# Transverse speed of sound and maximum zone-centre phonon frequency without LO shift of crystals of three elements

Below are 17 crystals of three elements with their transverse speed of sound and maximum zone-centre phonon frequency without LO shift. All values were calculated with PET-MAD-S 1.6 using UPET.

| crystal | structure | transverse speed of sound (km/s) | max. phonon at Γ, no LO shift (cm⁻¹) |
|---|---|---|---|
| HfW3N4 | C2/m | 3.5 | 621 |
| ZnAgPt2 | Pmmm | 1.6 | 189 |
| HfZnP2 | R3m | 1.8 | 365 |
| CdZnS2 | Pmc2_1 | 2.2 | 323 |
| IrMoO5 | Amm2 | 3.5 | 877 |
| CaSi6N8 | Imm2 | 5.7 | 1092 |
| In8CuAu | C222 | 1.1 | 164 |
| TaNbRu6 | P4/mmm | 2.6 | 214 |
| Cu6SnPb | Pmm2 | 1.8 | 208 |
| Hf2Ta3C5 | R-3m | 3.4 | 660 |
| InBiN2 | P4/mmm | 2.9 | 233 |
| TaMoSi2 | R-3m | 2.7 | 369 |
| LuSc2F9 | Cmmm | 3.3 | 621 |
| GaInN2 | P-4m2 | 3.4 | 627 |
| Cu3AuSn4 | Pmma | 1.7 | 235 |
| Rb2ClF | P4/mmm | 2.0 | 183 |
| ZnSnAs2 | I-42d | 2.4 | 236 |

The highest maximum zone-centre phonon frequency without LO shift belongs to CaSi6N8 and the lowest maximum zone-centre phonon frequency without LO shift to In8CuAu. The transverse speed of sound and the maximum zone-centre phonon frequency without LO shift broadly move together: crystals with a higher transverse speed of sound generally have a higher maximum zone-centre phonon frequency without LO shift. TaNbRu6 and HfZnP2 run against this: TaNbRu6 has the higher transverse speed of sound (2.6 km/s against 1.8 km/s), yet its maximum zone-centre phonon frequency without LO shift is lower, 214 cm⁻¹ against 365 cm⁻¹. InBiN2 and CdZnS2 also run against the tendency. The transverse speed of sound of InBiN2 is higher (2.9 km/s versus 2.2 km/s), but its maximum zone-centre phonon frequency without LO shift is lower than that of CdZnS2 (233 cm⁻¹ versus 323 cm⁻¹). The 4 crystals that contain nitrogen have a mean maximum zone-centre phonon frequency without LO shift of 643 cm⁻¹, against 357 cm⁻¹ for the others.